## Crystals of space group P-6m2 compared by mean nearest-neighbour distance and density

With PBEsol in VASP, we calculate the mean nearest-neighbour distance and density of 13 crystals of space group P-6m2 and list them below. The column of mean atomic mass needs no calculation. We read it off the formula.

```
crystal      mean nearest-neighbour distance (Å)  mean atomic mass (u)  density (g/cm³)
AlW2N3                                    2.1548                  72.8           12.355
Fe3Co4Ni                                  2.4577                  57.7            9.013
Co4AsC2Cl                                 2.0785                  46.3            7.268
TiZnIn2N4                                 2.0499                  49.9            6.299
MnGa2SnO6                                 2.0104                  40.9            5.947
Ni4Bi3Sb                                  2.6063                 122.9           11.113
In2AgSn2Sb                                2.9983                 116.1            7.831
Al2Co3Ir3                                 2.5577                 100.9           13.274
Zr2SO                                     2.4339                  57.6            6.563
ZrTa8AlC6                                 2.2826                 102.4           13.045
InNi4Ag                                   2.4515                  76.2            9.711
Sr2NiCuP2                                 2.5698                  59.9            5.036
La2Zn6SiPb3                               2.8099                 110.0            8.317
```

Where the mean atomic mass is higher, the mean nearest-neighbour distance tends to be larger too. Compare ZrTa8AlC6 and Sr2NiCuP2. The mean atomic mass of ZrTa8AlC6 is higher, 102.4 u against 59.9 u, but its mean nearest-neighbour distance is smaller: 2.2826 Å against 2.5698 Å. In2AgSn2Sb has the largest mean nearest-neighbour distance in the table, 2.9983 Å, and MnGa2SnO6 has the smallest mean nearest-neighbour distance, 2.0104 Å.